**Effective electron mass, Debye temperature and maximum zone-centre phonon frequency without LO shift computed for crystals that contain nitrogen**

The table lists effective electron mass, Debye temperature and maximum zone-centre phonon frequency without LO shift for 7 crystals that contain nitrogen, calculated with PBEsol in VASP.

| crystal | structure | electron mass (mₑ) | elastic Debye temperature (K) | max. phonon at Γ, no LO shift (cm⁻¹) |
|---|---|---|---|---|
| Ga3AlN4 | P-43m | 0.209 | 663 | 693 |
| LuScIn2N4 | P2/m | 0.228 | 501 | 592 |
| YAl2GaN4 | Cm | 0.242 | 514 | 719 |
| Sc2AlInN4 | P4/mmm | 0.269 | 749 | 741 |
| MgAl2GeN4 | I-4 | 0.273 | 760 | 709 |
| Si5SnN8 | I-4 | 0.389 | 793 | 977 |
| YScN2 | P3m1 | 0.682 | 458 | 547 |

Debye temperature and maximum zone-centre phonon frequency without LO shift tend to rise together. Ga3AlN4 is an exception: its Debye temperature is higher than that of YAl2GaN4 (663 K against 514 K), yet its maximum zone-centre phonon frequency without LO shift is lower (693 cm⁻¹ against 719 cm⁻¹). The highest Debye temperature belongs to Si5SnN8, at 793 K. The lowest Debye temperature belongs to YScN2, at 458 K.